# Crystals of space group R-3c that contain oxygen: volume per atom and lattice parameter c

Using MACE 0.3.16 at the MACE-MPA-0+D3(BJ) level, the volume per atom and lattice parameter c were obtained for 13 crystals of space group R-3c that contain oxygen. They are listed below.

| crystal | volume per atom (Å³) | c (Å) |
|---|---|---|
| LiNO3 | 9.96 | 15.4493 |
| Ga2O3 | 9.79 | 13.4714 |
| Rb6Br4O | 36.90 | 16.4639 |
| KBiO3 | 15.30 | 14.5809 |
| NbCuO3 | 11.36 | 14.2934 |
| ZnCO3 | 9.67 | 15.2303 |
| AlInO3 | 10.04 | 12.8614 |
| LiBiO3 | 12.17 | 14.2950 |
| ScInO3 | 12.47 | 14.0438 |
| SrSnO3 | 13.48 | 13.9482 |
| Al2O3 | 8.58 | 13.0281 |
| LiNbO3 | 10.91 | 13.7919 |
| MgCO3 | 9.45 | 15.1187 |

Across this table, the lattice parameter c gives no clear guide to the volume per atom. The largest lattice parameter c belongs to Rb6Br4O (16.4639 Å) and the smallest to AlInO3 (12.8614 Å).